Degree of spin polarisation near the Fermi level and net spin moment per atom of crystals of space group P4/mmm that contain iron

Here we have 7 crystals of space group P4/mmm that contain iron, and the table gives their degree of spin polarisation near the Fermi level and net spin moment per atom as we calculate them with LAK in VASP 6.6.1. We don't relax the structures in these runs. That step uses PBE, a different method, and happens first. The formula alone fixes the mean atomic mass, so that column needs no calculation.

<table>
<tr><th>crystal</th><th>degree of spin polarisation (%)</th><th>mean atomic mass (u)</th><th>net moment per atom (μB)</th></tr>
<tr><td>CaFeCO2</td><td>38</td><td>28</td><td>0.377</td></tr>
<tr><td>SrFeCO2</td><td>24</td><td>37</td><td>0.375</td></tr>
<tr><td>BaFeCO2</td><td>15</td><td>47</td><td>0.376</td></tr>
<tr><td>MnCr2Fe</td><td>38</td><td>54</td><td>0.690</td></tr>
<tr><td>MnFe3</td><td>64</td><td>56</td><td>2.822</td></tr>
<tr><td>Fe4Co3Ni</td><td>61</td><td>57</td><td>2.294</td></tr>
<tr><td>MnFeW2</td><td>53</td><td>120</td><td>0.891</td></tr>
</table>

The table shows a clear tendency. Crystals whose degree of spin polarisation near the Fermi level is higher mostly have a net spin moment per atom that is larger too. Not every pair follows it. SrFeCO2 has a degree of spin polarisation near the Fermi level of 24 % and BaFeCO2 one of 15 %, but the net spin moment per atom of SrFeCO2 is 0.375 μB, which is smaller than the 0.376 μB of BaFeCO2. The degree of spin polarisation near the Fermi level decreases all the way along this series, where only one element moves down its group: CaFeCO2 38 %, SrFeCO2 24 %, BaFeCO2 15 %. Of all these crystals, BaFeCO2 shows the lowest degree of spin polarisation near the Fermi level at 15 %, while MnFe3 reaches 64 %, the highest degree of spin polarisation near the Fermi level here. The 3 crystals that contain oxygen have a mean degree of spin polarisation near the Fermi level of 26 %, and the others have one of 54 %.